**Densities of states near the Fermi level of crystals that contain calcium**

Calculations with WC in GPAW were carried out for 12 crystals that contain calcium. The table lists the resulting densities of states near the Fermi level. All calculations used structures previously relaxed at the PBEsol level. Unlike the other columns, the mean atomic mass came directly from the composition.

| crystal | structure | mean atomic mass (u) | DOS within 0.2 eV of the Fermi level (states/eV per atom) |
|---|---|---|---|
| CaHgI3 | R3c | 124.27 | 0.470 |
| CaCdPb | P-62m | 119.90 | 0.199 |
| CaMnPb | P4/nmm | 100.74 | 0.827 |
| CaCdSn | P-62m | 90.40 | 0.140 |
| CaMn2Sb2 | P-3m1 | 78.69 | 1.033 |
| CaMnSn | P4/nmm | 71.24 | 0.789 |
| CaFe2As2 | I4/mmm | 60.32 | 0.486 |
| CaAlCd | P-62m | 59.82 | 0.580 |
| CaCu5 | P6/mmm | 59.63 | 0.404 |
| CaTaO3 | cubic perovskite | 53.80 | 0.228 |
| CaHgH3 | R3c | 48.74 | 0.184 |
| CaSi2 | R-3m | 32.08 | 0.287 |

The density of states near the Fermi level and the mean atomic mass appeared unrelated for this set. A mean density of states near the Fermi level of 0.883 states/eV per atom was found for the 3 crystals that contain manganese, compared with 0.331 states/eV per atom for the remainder. CaMn2Sb2 came out with the highest density of states near the Fermi level, 1.033 states/eV per atom. At the other end, CaCdSn gave 0.140 states/eV per atom.